Films with (110) faces: calculated work function, density of states at the Fermi level and mean nearest-neighbour distance

This table records the calculated work function, density of states at the Fermi level and mean nearest-neighbour distance for 11 films with (110) faces. All calculations were done with PBE in the unnamed plane-wave code.

\begin{tabular}{lrrrrr}
\hline
crystal & crystal structure & film & work function (eV) & DOS at the Fermi level (states/eV per atom) & mean nearest-neighbour distance (Å) \\
\hline
PtW3Si3Ge2(110) & – & 14 Å, Pt at the surface & 4.97 & 0.441 & 2.61 \\
Fe2Co3Ru(110) & – & 12 Å, Ru at the surface & 4.87 & 0.780 & 2.44 \\
FeCo(110) & CsCl type & 12.1 Å & 4.84 & 0.591 & 2.43 \\
MnFe2Co3(110) & – & 12 Å, Mn at the surface & 4.63 & 0.573 & 2.42 \\
Mn2AlGa(110) & Pmmm & 8.7 Å & 4.56 & 0.826 & 2.61 \\
LaB5C(110) & P4mm & 11.8 Å & 4.52 & 0.203 & 1.81 \\
W3Si3Ge2Sn(110) & – & 14 Å, Sn at the surface & 4.44 & 0.687 & 2.61 \\
Co(110) & fcc & 5.0 Å & 4.41 & 1.160 & 2.40 \\
WSiGe(110) & I4mm & 11.6 Å & 4.33 & 0.698 & 2.57 \\
In3AsP2(110) & P4mm & 11.3 Å & 4.24 & 0.435 & 2.60 \\
MgTiTlAg(110) & F-43m & 12.0 Å & 4.11 & 0.800 & 2.86 \\
\hline
\end{tabular}

The values did not reveal any clear link between the mean nearest-neighbour distance and the density of states at the Fermi level. Co(110) gave the highest density of states at the Fermi level of all the crystals listed (1.160 states/eV per atom), and LaB5C(110) gave the lowest density of states at the Fermi level (0.203 states/eV per atom).